# Crystals that contain oxygen: calculated band gap and effective electron mass

This memo covers 10 crystals that contain oxygen. Their band gap and effective electron mass come from AM05 calculations run in Quantum ESPRESSO and are given in the table that follows. Structural relaxation was done separately, with PBE, ahead of the calculations reported here. Note for newcomers: the mean atomic mass column comes from the chemical formula, not from the calculations.

| crystal | structure | band gap (eV) | electron mass (mₑ) | mean atomic mass (u) |
|---|---|---|---|---|
| Sr2ZrHfO6 | Amm2 | 3.524 | 0.59 | 54.1 |
| LiBiO3 | R-3 | 1.123 | 0.36 | 52.8 |
| LuScTaNbO8 | P2 | 3.693 | 2.88 | 51.8 |
| ScIn3O6 | P-3m1 | 1.076 | 0.23 | 48.5 |
| SrCaSn2O6 | P4/mmm | 1.013 | 0.18 | 46.1 |
| Li2BiAsO6 | R3 | 1.563 | 0.48 | 39.4 |
| GeO2 | P6_322 | 2.882 | 0.46 | 34.9 |
| Si3GeO8 | P3 | 4.397 | 0.66 | 23.7 |
| MgO | rock salt | 4.369 | 0.33 | 20.2 |
| SiO2 | P6_322 | 5.473 | 0.56 | 20.0 |

The effective electron mass spans a range from 0.18 mₑ for SrCaSn2O6 up to 2.88 mₑ for LuScTaNbO8. The table shows a positive tendency between effective electron mass and band gap. A larger effective electron mass mostly comes with a larger band gap. A counterexample: LuScTaNbO8 (effective electron mass 2.88 mₑ, band gap 3.693 eV) and SiO2 (effective electron mass 0.56 mₑ, band gap 5.473 eV). The effective electron mass of LuScTaNbO8 is larger, yet its band gap is smaller.